### Crystals that contain phosphorus: density, volume per atom and band gap

The table lists the density, volume per atom and band gap of 11 crystals that contain phosphorus, calculated with GFN1-xTB in tblite. The mean atomic mass does not come from the calculations. It follows from the formula.

<table>
<tr><th>crystal</th><th>structure</th><th>mean atomic mass (u)</th><th>density (g/cm³)</th><th>volume per atom (Å³)</th><th>band gap (eV)</th></tr>
<tr><td>B2PN</td><td>Pmc2_1</td><td>16.7</td><td>3.1</td><td>8.80</td><td>2.6</td></tr>
<tr><td>B4P3N</td><td>P-43m</td><td>18.8</td><td>3.0</td><td>10.34</td><td>2.0</td></tr>
<tr><td>B4AsP3</td><td>Amm2</td><td>26.4</td><td>3.6</td><td>12.25</td><td>1.8</td></tr>
<tr><td>B3AsP2</td><td>P3m1</td><td>28.2</td><td>3.8</td><td>12.33</td><td>1.8</td></tr>
<tr><td>B8PN7</td><td>Fmm2</td><td>13.5</td><td>2.3</td><td>9.77</td><td>1.7</td></tr>
<tr><td>B6As2PN3</td><td>Cm</td><td>24.0</td><td>4.3</td><td>9.26</td><td>1.4</td></tr>
<tr><td>B4P3N</td><td>Cm</td><td>18.8</td><td>3.0</td><td>10.43</td><td>1.2</td></tr>
<tr><td>B5PN4</td><td>R3m</td><td>14.1</td><td>3.3</td><td>7.01</td><td>0.9</td></tr>
<tr><td>InB7P8</td><td>P-6m2</td><td>27.4</td><td>2.6</td><td>17.27</td><td>0.0</td></tr>
<tr><td>InB7P8</td><td>Pmm2</td><td>27.4</td><td>2.7</td><td>17.02</td><td>0.0</td></tr>
<tr><td>B3SbP4</td><td>P-4m2</td><td>34.8</td><td>4.0</td><td>14.39</td><td>0.0</td></tr>
</table>

Crystals with a higher mean atomic mass mostly have a larger volume per atom as well. Compare B2PN with B8PN7: B2PN has the higher mean atomic mass (16.7 u versus 13.5 u) but the smaller volume per atom (8.80 Å³ versus 9.77 Å³).

Crystals that contain nitrogen (6 of them) reach a mean volume per atom of 9.27 Å³, against 14.65 Å³ for the rest. B5PN4 shows the smallest volume per atom, 7.01 Å³, and InB7P8 (P-6m2) the largest, 17.27 Å³.